### Density and mean nearest-neighbour distance in crystals of space group P3m1

The following table contains the density and mean nearest-neighbour distance of 16 crystals of space group P3m1. None of the values are measured. They were obtained from calculations with PET-OMat-S+D3(BJ) in UPET 0.3.1.

| crystal | density (g/cm³) | mean nearest-neighbour distance (Å) |
|---|---|---|
| Al4TeSeS2 | 3.26 | 2.438 |
| AlInP2 | 3.72 | 2.405 |
| ZrPCl | 3.84 | 2.574 |
| GaAl3N4 | 4.02 | 1.900 |
| MgMnTe2 | 4.37 | 2.720 |
| Mg3Zn3Te5S | 4.53 | 2.606 |
| ZrHfVS6 | 4.73 | 2.488 |
| AlGaIn2Se3S | 4.78 | 2.535 |
| Zn3Se2S | 4.96 | 2.388 |
| AlBSb2 | 5.03 | 2.404 |
| In4Te2SeS | 5.43 | 2.723 |
| Ga5InSb3As3 | 5.43 | 2.549 |
| AlGa4In3Te8 | 5.46 | 2.669 |
| Ga4B2Sb3As3 | 5.48 | 2.387 |
| Zn2CdO3 | 5.97 | 2.010 |
| ZrZnN2 | 6.27 | 2.034 |

The density ranges from 3.26 g/cm³ for Al4TeSeS2 to 6.27 g/cm³ for ZrZnN2. For the crystals listed, the mean nearest-neighbour distance and the density appear to vary independently of each other. Although AlInP2 and Zn3Se2S are almost equal in mean nearest-neighbour distance, at 2.405 Å and 2.388 Å, their density differs markedly: 3.72 g/cm³ against 4.96 g/cm³. The mean density is 5.43 g/cm³ among the 4 crystals that contain zinc and 4.63 g/cm³ among those that do not.